The bulk modulus, formation energy and elastic constant C33 given here for 9 crystals of space group P-6m2 are calculated values, obtained with LDA in GPAW.

```json
[
  {"crystal": "WMoTe4", "bulk modulus (GPa)": 46.0, "formation energy (eV/atom)": -0.2164, "C33 (GPa)": 54},
  {"crystal": "BaLiAs", "bulk modulus (GPa)": 40.8, "formation energy (eV/atom)": -0.9840, "C33 (GPa)": 86},
  {"crystal": "WMoSe4", "bulk modulus (GPa)": 55.4, "formation energy (eV/atom)": -0.6746, "C33 (GPa)": 55},
  {"crystal": "BaPdAs", "bulk modulus (GPa)": 73.8, "formation energy (eV/atom)": -0.9422, "C33 (GPa)": 97},
  {"crystal": "HfTiN2", "bulk modulus (GPa)": 301.4, "formation energy (eV/atom)": -2.0365, "C33 (GPa)": 638},
  {"crystal": "Y4As2S3", "bulk modulus (GPa)": 74.0, "formation energy (eV/atom)": -1.7421, "C33 (GPa)": 140},
  {"crystal": "WMoS4", "bulk modulus (GPa)": 62.9, "formation energy (eV/atom)": -1.0760, "C33 (GPa)": 55},
  {"crystal": "BaNaAs", "bulk modulus (GPa)": 34.0, "formation energy (eV/atom)": -0.7480, "C33 (GPa)": 62},
  {"crystal": "NaNbSeS", "bulk modulus (GPa)": 81.9, "formation energy (eV/atom)": -1.2588, "C33 (GPa)": 138}
]
```

A general tendency is observed for the bulk modulus to fall as the formation energy rises. One departure is seen for WMoTe4, whose formation energy of -0.2164 eV/atom is higher than the -0.7480 eV/atom of BaNaAs, while its bulk modulus of 46.0 GPa is higher than the 34.0 GPa of BaNaAs. Among the crystals listed, HfTiN2 has the highest bulk modulus, at 301.4 GPa, and BaNaAs the lowest, at 34.0 GPa. A steady fall of the bulk modulus is found along the series WMoS4 62.9 GPa, WMoSe4 55.4 GPa, WMoTe4 46.0 GPa, where only one element changes down a group.